Each of the 7 films that contain barium in the table was calculated with PBEsol in SIESTA 5.4.2, and the table gives the resulting electron affinity, ionisation energy and band gap. The geometries of the crystals come from an earlier relaxation with PBE.

```
crystal            crystal structure                     film  electron affinity (eV)  ionisation energy (eV)  band gap (eV)
Ba2LaTaO6(010)                  C2/m                    9.2 Å                     2.4                     4.7          2.314
BaSrS2(001)                        –  12 Å, Ba at the surface                     1.2                     3.4          2.184
Ba2ZnMoO6(110)                 Fm-3m                    8.7 Å                     3.6                     5.2          1.554
Ba3ZnP2S(110)                 P4/mmm                    6.6 Å                     1.9                     2.8          0.905
Ba2PdO3(100)                    Immm                    3.9 Å                     0.9                     1.4          0.508
Ba2AgAuBi2(11-20)              P-6m2                   10.0 Å                     2.8                     3.2          0.389
BaMnO3(11-20)               P6_3/mmc                    5.8 Å                     3.5                     3.8          0.294
```

As a rule, though not without exceptions, the ionisation energy is higher for crystals whose electron affinity is larger. A departure from this pattern is seen for Ba3ZnP2S(110) and BaSrS2(001). Their electron affinities are 1.9 eV and 1.2 eV, so Ba3ZnP2S(110) has the larger electron affinity, but the ionisation energies are 2.8 eV and 3.4 eV, so the ionisation energy of Ba3ZnP2S(110) is lower. Among these crystals, Ba2ZnMoO6(110) has the largest electron affinity, 3.6 eV, and Ba2PdO3(100) has the smallest, 0.9 eV.